Calculated mean nearest-neighbour distance, energy above the bulk and net spin moment per atom for sheets that contain chlorine

The table below lists the mean nearest-neighbour distance, energy above the bulk and net spin moment per atom of 12 sheets that contain chlorine, all calculated with rev-vdW-DF2 in VASP.

| crystal | form | mean nearest-neighbour distance (Å) | energy above the bulk (J/m²) | net moment per atom (μB) |
|---|---|---|---|---|
| FeClO | single layer | 2.049 | 0.227 | 1.32 |
| Fe2AsCl | 2 layers | 2.426 | 0.373 | 1.16 |
| MnNiI2Cl2 | single layer | 2.558 | 0.242 | 1.15 |
| MnNi2Cl6 | single layer | 2.404 | 0.228 | 1.00 |
| CoCl2 | 3 layers | 2.415 | 0.244 | 1.00 |
| VCrCl2O2 | 3 layers | 2.089 | 0.224 | 0.83 |
| CrPCl | 2 layers | 2.353 | 0.419 | 0.67 |
| NiICl | single layer | 2.533 | 0.287 | 0.66 |
| MnSnCl6 | 2 layers | 2.480 | 0.193 | 0.62 |
| CdCoCl4 | 2 layers | 2.479 | 0.220 | 0.50 |
| VCl3 | 2 layers | 2.368 | 0.237 | 0.50 |
| NiSnCl2O2 | single layer | 2.184 | 0.333 | 0.33 |

FeClO gave the largest net spin moment per atom of all the crystals listed (1.32 μB), and NiSnCl2O2 gave the smallest net spin moment per atom (0.33 μB). Comparing the energy above the bulk with the net spin moment per atom gave no clear pattern for the crystals in the table.